## Table of volume per atom and density for crystals of four elements

This table collects calculated volume per atom and density for 11 crystals of four elements. The method throughout is PET-OMAD-S, and the program is UPET. Unlike the other columns, the mean atomic mass was not calculated but simply taken from the formula.

| crystal | mean atomic mass (u) | volume per atom (Å³) | density (g/cm³) |
|---|---|---|---|
| Hf2TaNbC4 (P4mm) | 85 | 11.56 | 12.19 |
| HfTaNb2C3 (R3m) | 83 | 12.65 | 10.90 |
| PdPtSiGe (Pmn2_1) | 101 | 15.32 | 10.90 |
| Pd5Pt3Si4Ge4 (Cm) | 95 | 15.31 | 10.31 |
| Cr2WMoN4 (P3m1) | 55 | 8.93 | 10.23 |
| Cd2AgCCl (P4mm) | 76 | 17.75 | 7.11 |
| LuScAl2O6 (Pmma) | 37 | 9.75 | 6.30 |
| LaTiTeO2 (P4/mmm) | 69 | 18.33 | 6.28 |
| ScInGeSe4 (I-4m2) | 78 | 23.45 | 5.55 |
| RbSr2AsI2 (P-6m2) | 98 | 37.95 | 4.30 |
| K2NaGaP2 (Ibam) | 39 | 25.01 | 2.58 |

Of the crystals listed, RbSr2AsI2 has the largest volume per atom, at 37.95 Å³, and Cr2WMoN4 has the smallest volume per atom, at 8.93 Å³. The density and the volume per atom tend to run in opposite directions here. Where the density is higher, the volume per atom is mostly smaller. One exception is PdPtSiGe. Its density is higher than that of LuScAl2O6 (10.90 g/cm³ against 6.30 g/cm³), yet its volume per atom is larger (15.32 Å³ against 9.75 Å³). Although the atoms of PdPtSiGe take up more room than those of LuScAl2O6, PdPtSiGe has the higher density. This is because its mean atomic mass is larger, 101 u compared with 37 u, which more than makes up for the larger volume per atom.

The calculations say nothing about whether each of these crystals can actually be made, and some of them exist only on paper.